### Young's modulus and elastic constant C44 across crystals that contain phosphorus

Below you'll find 13 crystals that contain phosphorus with their Young's modulus and elastic constant C44. These are calculated values. The method was SevenNet-l3i5, run in SevenNet 0.13.0.

```
crystal             Young's modulus (GPa)  C44 (GPa)
SrSbP (P4/nmm)                      32.42          1
In2SbP (P3m1)                       48.65         16
AlInBiP (P3m1)                      48.77         17
CdPbP2 (P-4m2)                      53.91         25
In4AsP3 (P3m1)                      76.19         27
LuPd4P2 (P4_2/mnm)                  66.02         28
Al5As2P3 (R3m)                      95.92         32
Al3GaSb2P2 (P-4m2)                  73.35         35
Ga2SbP (P-4m2)                      77.18         36
GaP (zinc blende)                   97.82         49
AlB2SbP2 (P3m1)                    140.10         54
Nb4Ni3P8 (P-4m2)                   145.63         56
BP (zinc blende)                   144.57         69
```

The Young's modulus of Nb4Ni3P8 is the highest here, 145.63 GPa. The Young's modulus of SrSbP is the lowest, 32.42 GPa. Crystals with a higher elastic constant C44 mostly have a higher Young's modulus as well. It is a tendency, not a strict rule. LuPd4P2 is one case that doesn't fit. Its elastic constant C44 of 28 GPa is higher than the 27 GPa of In4AsP3. Its Young's modulus of 66.02 GPa is lower than the 76.19 GPa of In4AsP3. The mean Young's modulus is 57.87 GPa for the 3 crystals that contain indium. It is 92.69 GPa for all others.